**Point defects in crystals that contain selenium compared by change in volume per atom and distance to the site's neighbours**

I calculated the change in volume per atom and distance to the site's neighbours for 15 point defects in crystals that contain selenium with SevenNet-l3i5+D3(BJ), using SevenNet, and put the results in the table below.

| crystal | crystal structure | defect | change in volume (%) | mean distance to neighbours (Å) |
|---|---|---|---|---|
| BaGa4Se7 | Pc | S-doped, cell of 24 atoms | −1.4 | 2.36 |
| TiSnSeS3 | P3m1 | V-doped, cell of 24 atoms | −4.1 | 2.41 |
| Mo2Se3S | P-6m2 | P-doped, cell of 36 atoms | 0.2 | 2.43 |
| MgSe | wurtzite | 4.17% S | −0.7 | 2.46 |
| W2Se3S | P3m1 | Cl-doped, cell of 24 atoms | −0.3 | 2.48 |
| In2SeS | P-6m2 | 25% P | −0.7 | 2.52 |
| GaIn3TeSe3 | P3m1 | 16.7% Si | −3.9 | 2.52 |
| GaIn3Se4 | P3m1 | S-doped, cell of 32 atoms | −0.8 | 2.53 |
| Sb2TeSe2 | R3m | P-doped, +3% biaxial strain in the (0001) plane, cell of 35 atoms | −1.0 | 2.63 |
| Ga3InTeSe3 | P3m1 | Cl-doped, cell of 32 atoms | 1.0 | 2.63 |
| Se | P3_221 | Sb-doped, cell of 27 atoms | −0.4 | 2.69 |
| HgSe | P3_221 | Te-doped, cell of 24 atoms | 1.3 | 2.71 |
| ZrHf3Se5S3 | P3m1 | Bi-doped, cell of 36 atoms | 1.5 | 2.78 |
| Ga3InSe4 | P3m1 | 25% Sb, −1% biaxial strain in the (0001) plane | 4.7 | 2.96 |
| Sb2Te2Se | R3m | Pb-doped, cell of 35 atoms | 0.8 | 3.10 |

At the top end for distance to the site's neighbours is Pb-doped Sb2Te2Se with 3.10 Å. At the bottom is S-doped BaGa4Se7 with 2.36 Å. As a rule, a larger change in volume per atom goes along with a larger distance to the site's neighbours in this table, though it doesn't hold for every pair. One exception is P-doped Mo2Se3S compared with P-doped Sb2TeSe2: the change in volume per atom of P-doped Mo2Se3S is larger (0.2 % against −1.0 %), but its distance to the site's neighbours is smaller, at 2.43 Å against 2.63 Å.